**Calculated values of band gap and formation energy for crystals that contain zinc**

This table collects our PW91 results for the band gap and formation energy of 19 crystals that contain zinc. We run all calculations in SIESTA.

| crystal | structure | band gap (eV) | formation energy (eV/atom) |
|---|---|---|---|
| LiZnAlF6 | P312 | 5.8 | -3.137 |
| MgSc4ZnO8 | F-43m | 3.6 | -3.246 |
| Mg3ZnS4 | P3m1 | 2.8 | -1.391 |
| Mg2Zn2CdO5 | R3m | 0.9 | -1.855 |
| Zn3CdO4 | Cm | 0.4 | -1.367 |
| Zn3CdO4 | P3m1 | 0.3 | -1.481 |
| Mg2ZnCdO4 | P4/mmm | 0.2 | -1.976 |
| ZnInTlO4 | R3m | 0.0 | -1.291 |
| Sr3Zn6Sb5As | P31m | 0.0 | -0.502 |
| YZn2Cu | Heusler | 0.0 | -0.282 |
| ZnSiN2 | P-6m2 | 0.0 | 0.268 |
| ZnNiCuPd | F-43m | 0.0 | -0.237 |
| Li5Zn2 | R-3m | 0.0 | -0.106 |
| Zn3Cd2TeS4 | R3m | 0.0 | -0.632 |
| Zn12WMo | R-3m | 0.0 | 0.051 |
| Cu2ZnSnSe4 | I-4 | 0.0 | -0.333 |
| MgHf4ZnI2N6 | I4/mmm | 0.0 | -1.336 |
| ZnCu2SnSe2S2 | P-4 | 0.0 | -0.427 |
| Zn3As2 | Pn-3m | 0.0 | 0.095 |

Of all entries, ZnSiN2 shows the highest formation energy (0.268 eV/atom) and MgSc4ZnO8 the lowest formation energy (-3.246 eV/atom). Crystals with a larger band gap mostly have a lower formation energy. Mg3ZnS4 and Mg2ZnCdO4 go against this tendency. The band gap of Mg3ZnS4 is larger (2.8 eV against 0.2 eV), yet its formation energy is higher (-1.391 eV/atom against -1.976 eV/atom). Averaged over the 5 crystals that contain magnesium, the formation energy is -1.961 eV/atom, against -0.670 eV/atom for the remaining crystals.